Crystals that contain aluminium: volume per atom and bulk modulus

Each of the 16 crystals that contain aluminium in the table was calculated with SCAN in VASP 6.6.1, and the columns give the volume per atom and bulk modulus that came out.

<table>
<tr><th>crystal</th><th>structure</th><th>volume per atom (Å³)</th><th>bulk modulus (GPa)</th></tr>
<tr><td>Al3BiSbP</td><td>P3m1</td><td>27.0</td><td>59.5</td></tr>
<tr><td>Al4Sb3As</td><td>I-42m</td><td>27.6</td><td>60.5</td></tr>
<tr><td>Al2SbAs</td><td>P-4m2</td><td>26.0</td><td>64.6</td></tr>
<tr><td>Al3SbAs2</td><td>P3m1</td><td>24.9</td><td>67.6</td></tr>
<tr><td>Al4SbAs3</td><td>P-43m</td><td>24.4</td><td>70.7</td></tr>
<tr><td>AlAs</td><td>wurtzite</td><td>22.8</td><td>77.0</td></tr>
<tr><td>AlAs</td><td>zinc blende</td><td>22.8</td><td>77.3</td></tr>
<tr><td>Al4As3P</td><td>P-43m</td><td>22.2</td><td>78.4</td></tr>
<tr><td>Al2InAsP2</td><td>I-4m2</td><td>22.8</td><td>79.4</td></tr>
<tr><td>Al2GaAsP2</td><td>I-4m2</td><td>21.1</td><td>86.8</td></tr>
<tr><td>Al2BAsP2</td><td>I-4m2</td><td>18.0</td><td>100.2</td></tr>
<tr><td>YAlO3</td><td>R32</td><td>11.3</td><td>190.0</td></tr>
<tr><td>SrZrAl2O6</td><td>P4/mmm</td><td>10.0</td><td>219.8</td></tr>
<tr><td>MgZrAl2O6</td><td>P4/mmm</td><td>9.4</td><td>221.3</td></tr>
<tr><td>ZrAl2PbO6</td><td>P4/mmm</td><td>10.1</td><td>221.6</td></tr>
<tr><td>CaZrAl2O6</td><td>P4/mmm</td><td>9.7</td><td>222.3</td></tr>
</table>

A smaller volume per atom is usually found in the crystals with a higher bulk modulus, although not in every case. The tendency does not hold for Al4Sb3As and Al3BiSbP. The bulk modulus of Al4Sb3As is higher, 60.5 GPa compared with 59.5 GPa, but its volume per atom, 27.6 Å³, is larger than that of Al3BiSbP, 27.0 Å³. If we split the table into the 5 crystals that contain oxygen and the rest, the mean bulk modulus comes out at 215.0 GPa and 74.7 GPa respectively. The bulk modulus spans the range from 59.5 GPa for Al3BiSbP to 222.3 GPa for CaZrAl2O6. Moving one element down its group gives the series MgZrAl2O6 221.3 GPa, CaZrAl2O6 222.3 GPa, SrZrAl2O6 219.8 GPa, and here the bulk modulus shows no steady rise or fall.